Crystals that contain magnesium compared by band gaps

With mTASK in VASP, we calculate the band gaps of 10 crystals that contain magnesium and list them below. The structures come from an earlier relaxation with r2SCAN. The mean atomic mass does not come from the calculations. It follows from the formula.

| crystal | mean atomic mass (u) | band gap (eV) |
|---|---|---|
| Mg2B3 (C2/m) | 16 | 0.000 |
| MgAl2O4 (spinel) | 20 | 8.309 |
| Mg2HgC3N6 (C2/m) | 31 | 2.107 |
| Mg5SeS4 (C2/m) | 33 | 4.990 |
| Mg2TaAlO6 (Fm-3m) | 35 | 5.034 |
| Mg4Se3O (Pm-3m) | 44 | 3.858 |
| MgTe (zinc blende) | 76 | 4.868 |
| MgTe (NiAs type) | 76 | 2.903 |
| MgTe (wurtzite) | 76 | 5.311 |
| Mg2AuAs (Heusler) | 80 | 0.000 |

Splitting the table, we find a mean band gap of 5.734 eV among the 3 crystals that contain oxygen and 2.883 eV among the remaining ones. Knowing the band gap of a crystal in this table tells us little about its mean atomic mass.